Calculated values for crystals of space group R-3m that contain nickel: elastic constant C12, maximum zone-centre phonon frequency without LO shift and volume per atom

Collected below are the elastic constant C12, maximum zone-centre phonon frequency without LO shift and volume per atom of 15 crystals of space group R-3m that contain nickel, obtained from PET-OMat-S calculations carried out with UPET.

```
crystal,C12 (GPa),"max. phonon at Γ, no LO shift (cm⁻¹)",volume per atom (Å³)
FeNi4S8,55.2,344,16.287
Al2Ni5Pt,149.2,305,12.030
CoNi2Ru,159.0,266,11.767
Ni4PdPt,146.4,242,13.372
HfNiSi4,106.4,393,15.675
Co4NiSi10,124.2,379,12.857
Al4CoNi,83.1,310,15.156
Ga2NiPt4Re,184.7,225,14.972
MnFe2Ni12Pd,118.7,299,11.341
Ni3Ag2P,103.9,336,13.122
Ni3Ru,159.5,282,11.712
Zr2FeNi3,65.0,318,14.086
Fe2CoNi,135.1,289,11.244
MnFe2CoNi12,112.1,295,11.037
Ni3Cu3Si2,144.7,291,11.315
```

- A higher elastic constant C12 generally goes along with a lower maximum zone-centre phonon frequency without LO shift in this table.
- Counter to this trend, the elastic constant C12 of Co4NiSi10 (124.2 GPa) is higher than that of Al4CoNi (83.1 GPa), and yet the maximum zone-centre phonon frequency without LO shift of Co4NiSi10 (379 cm⁻¹) is higher than that of Al4CoNi (310 cm⁻¹).
- A further exception is provided by Al2Ni5Pt and Fe2CoNi. Although Al2Ni5Pt has the higher elastic constant C12 (149.2 GPa against 135.1 GPa), its maximum zone-centre phonon frequency without LO shift is higher than that of Fe2CoNi (305 cm⁻¹ against 289 cm⁻¹).
- Within this set, Ga2NiPt4Re shows the highest elastic constant C12 and FeNi4S8 the lowest.
- A mean elastic constant C12 of 160.1 GPa holds for the 3 crystals that contain platinum, and one of 113.9 GPa for all other entries.

These results do not settle whether every crystal in the list can be made, and some of them have been described only on paper.